A table of maximum zone-centre phonon frequency without LO shift, minimum optical phonon frequency, elastic constant C11 and elastic constant C33 for crystals of four elements

The table below lists the maximum zone-centre phonon frequency without LO shift, minimum optical phonon frequency, elastic constant C11 and elastic constant C33 of 13 crystals of four elements. All values were calculated with MACE-MPA-0 in MACE 0.3.16.

| crystal | max. phonon at Γ, no LO shift (cm⁻¹) | min. optical phonon at Γ (cm⁻¹) | C11 (GPa) | C33 (GPa) |
|---|---|---|---|---|
| Zr2HfCN2 (I4mm) | 512 | 121 | 472 | 533.4 |
| Hf2V2WC5 (R-3m) | 643 | 79 | 552 | 475.4 |
| ZrTa8AlC6 (P-6m2) | 628 | 28 | 441 | 390.6 |
| CsYHf2O6 (P4/mmm) | 797 | −156 | 280 | 348.9 |
| Y2MnCoO6 (P-6m2) | 732 | 60 | 180 | 217.4 |
| Ti2NbSiC4 (P3m1) | 562 | 80 | 241 | 212.6 |
| SmTiSO2 (P4/mmm) | 419 | −193 | 283 | 199.8 |
| Sc2Al2As3N (I4/mmm) | 613 | −78 | 184 | 140.8 |
| AgAuPdSn (R-3m) | 139 | 27 | 119 | 135.7 |
| InCu2Au2Sb (I4mm) | 157 | 34 | 102 | 123.4 |
| YTlGe2N4 (I-4) | 692 | 77 | 199 | 121.0 |
| Li4GaIn2Sb (R-3m) | 306 | 38 | 56 | 59.7 |
| CdSnPb4Te6 (P-3m1) | 137 | 23 | 57 | 59.1 |

- Among these crystals, the elastic constant C11 is highest for Hf2V2WC5 and lowest for Li4GaIn2Sb, with values of 552 GPa and 56 GPa respectively.
- The table suggests a connection between elastic constant C33 and elastic constant C11. Crystals with a higher elastic constant C33 usually show a higher elastic constant C11 as well.
- Not every crystal fits this picture. For Y2MnCoO6 the elastic constant C33 is 217.4 GPa, which is higher than the 199.8 GPa of SmTiSO2, but for SmTiSO2 the elastic constant C11 is 283 GPa, and that of Y2MnCoO6, 180 GPa, is lower.
- The 4 crystals that contain carbon have a mean elastic constant C11 of 426 GPa, while the others have a mean of 162 GPa.

It is customary to report imaginary phonon frequencies as negative values, and the table follows that practice. A negative frequency therefore shows that the structure is not stable in this form.